The table lists the lattice parameter b, shear modulus and longitudinal speed of sound of 6 crystals of space group P2/m that contain tungsten, all calculated with SevenNet-l3i5 in SevenNet 0.13.0.

```
crystal     b (Å)  shear modulus (GPa)  longitudinal speed of sound (km/s)
Ti6TaWC8   3.0844                161.0                               7.960
HfWMo2N4   2.8903                115.0                               6.162
CoNi2WSi8  3.6220                 27.9                               5.581
WMo3       4.4743                 53.7                               5.361
NbWMo2     4.5021                 54.9                               5.198
NbVW2      4.4938                 49.4                               4.857
```

On the whole, the lattice parameter b is smaller where the longitudinal speed of sound is higher. Ti6TaWC8 and HfWMo2N4 do not fit the pattern. With 7.960 km/s, Ti6TaWC8 has a higher longitudinal speed of sound than HfWMo2N4 with 6.162 km/s, yet the lattice parameter b of Ti6TaWC8 (3.0844 Å) is larger than that of HfWMo2N4 (2.8903 Å). NbWMo2 shows the largest lattice parameter b in the table (4.5021 Å), HfWMo2N4 the smallest (2.8903 Å).